For 8 crystals of space group P4/mmm, the transverse speed of sound, Poisson's ratio and lattice parameter a were calculated with PET-MAD-S 1.6+D3(BJ), using UPET 0.3.1, and are collected in the table below.

\begin{tabular}{lrrr}
\hline
crystal & transverse speed of sound (km/s) & Poisson's ratio & a (Å) \\
\hline
NaAgCl2 & 1.85 & 0.35 & 3.92 \\
SrCa2AsN & 3.61 & 0.19 & 4.74 \\
SrCa2SbN & 3.39 & 0.18 & 4.85 \\
Li6SbAs & 3.18 & 0.17 & 4.40 \\
Al2InF9 & 3.95 & 0.30 & 3.85 \\
CsKF2 & 1.43 & 0.37 & 4.04 \\
Ba2ZrSnO6 & 3.93 & 0.23 & 4.17 \\
ScAl2F9 & 4.68 & 0.27 & 3.78 \\
\hline
\end{tabular}

- As a tendency, a higher Poisson's ratio goes with a smaller lattice parameter a. A few crystals may depart from it.
- Compare CsKF2 with ScAl2F9: the Poisson's ratio is higher for CsKF2 (0.37) than for ScAl2F9 (0.27), while the lattice parameter a of CsKF2 (4.04 Å) is larger than that of ScAl2F9 (3.78 Å). This is an exception to the tendency.
- A mean Poisson's ratio of 0.31 is found for the 3 crystals that contain fluorine, against 0.22 for the remaining ones.
- The Poisson's ratio ranges from 0.17 for Li6SbAs to 0.37 for CsKF2.